I calculated the density of states near the Fermi level and Fermi velocity of 11 crystals that contain gallium with optB88-vdW in SIESTA. The results are in the table. Before these calculations, the structures were relaxed with PBEsol, a different method. The mean atomic mass in the table is not a calculated result. It follows from the formula.

| crystal | structure | mean atomic mass (u) | DOS within 0.2 eV of the Fermi level (states/eV per atom) | mean Fermi velocity (×10⁵ m/s) |
|---|---|---|---|---|
| Ga2IrRu | Heusler | 108.2 | 0.295 | 7.85 |
| LiGaAgPt | F-43m | 94.9 | 0.318 | 10.09 |
| GaCdAgPt | F-43m | 121.3 | 0.337 | 9.90 |
| MnGa2Ir | P4/mmm | 96.7 | 0.389 | 5.65 |
| LiGa2Ir | Heusler | 84.7 | 0.395 | 8.17 |
| Ga2CuIr | Heusler | 98.8 | 0.398 | 8.00 |
| ScGaAgPt | F-43m | 104.4 | 0.400 | 6.00 |
| YGa2 | P6/mmm | 76.1 | 0.405 | 6.34 |
| SrGa2 | P6/mmm | 75.7 | 0.435 | 5.32 |
| BaGaAg2 | R-3m | 105.7 | 0.549 | 5.67 |
| LaGa2 | P6/mmm | 92.8 | 0.554 | 4.46 |

In most cases, the crystal with the higher Fermi velocity has the lower density of states near the Fermi level. YGa2 and MnGa2Ir go against this. The Fermi velocity of YGa2 is higher (6.34 ×10⁵ m/s against 5.65 ×10⁵ m/s), but its density of states near the Fermi level is higher (0.405 states/eV per atom against 0.389 states/eV per atom).

The Fermi velocity is highest for LiGaAgPt (10.09 ×10⁵ m/s) and lowest for LaGa2 (4.46 ×10⁵ m/s). Of the crystals, 3 contain platinum. Their mean Fermi velocity is 8.66 ×10⁵ m/s, that of the others 6.43 ×10⁵ m/s. Whether each of these crystals can actually be made is not something these calculations show. Some are known only on paper.